Below are 7 crystals of space group R3 with their net spin moment per atom, density, mean nearest-neighbour distance and degree of spin polarisation near the Fermi level. All values are calculated, with PBEsol in VASP.

| crystal | net moment per atom (μB) | density (g/cm³) | mean nearest-neighbour distance (Å) | degree of spin polarisation (%) |
|---|---|---|---|---|
| ScTiAl2O6 | 0.10 | 4.18 | 1.9072 | 100 |
| Sc2NiBiO6 | 0.10 | 6.47 | 2.0266 | 100 |
| TiRu2BiO6 | 0.10 | 7.99 | 2.0079 | 58 |
| MnAlBi2O6 | 0.40 | 8.55 | 2.0065 | 100 |
| MnCo3Si3Pb | 0.26 | 8.65 | 2.3137 | 60 |
| MnFeBi2O6 | 0.70 | 8.88 | 2.0225 | 96 |
| MnRu3Ge4 | 0.32 | 9.72 | 2.4417 | 4 |

Where the net spin moment per atom is larger, the density tends to be higher too. The tendency does not hold for MnAlBi2O6 and MnCo3Si3Pb. The net spin moment per atom of MnAlBi2O6 is larger (0.40 μB against 0.26 μB), but its density (8.55 g/cm³) is lower than that of MnCo3Si3Pb (8.65 g/cm³). A mean net spin moment per atom of 0.42 μB is found for the 4 crystals that contain manganese, against 0.10 μB for the remaining ones. Not all of the crystals here are known to be makeable, and calculations of this kind do not decide it. Some exist only on paper.